Volume per atom and band gap of crystals that contain magnesium

Here you find 9 crystals that contain magnesium, each with its volume per atom and band gap. These numbers come from PBE calculations run in SIESTA 5.4.2.

```
crystal	volume per atom (Å³)	band gap (eV)
MgGa2O4 (spinel)	11.0	2.9
Mg3Si2GeN6 (P31m)	11.7	0.6
Mg2Zn3O5 (Imm2)	12.4	1.5
Mg3CdF8 (Amm2)	12.7	4.8
Mg2ZrSnO6 (P4/mmm)	13.6	0.8
MgCdS2 (P4/mmm)	19.8	0.2
Mg3Hg (Cu3Au type)	20.9	0.0
La2MgAu2Sn (P3m1)	26.7	0.0
MgIn2SbP (P6_3mc)	27.4	0.0
```

In most cases, the crystal with the larger volume per atom has the smaller band gap. This does not hold for Mg3CdF8 and Mg3Si2GeN6. The volume per atom of Mg3CdF8 is larger (12.7 Å³ against 11.7 Å³), but its band gap of 4.8 eV is larger than the 0.6 eV of Mg3Si2GeN6.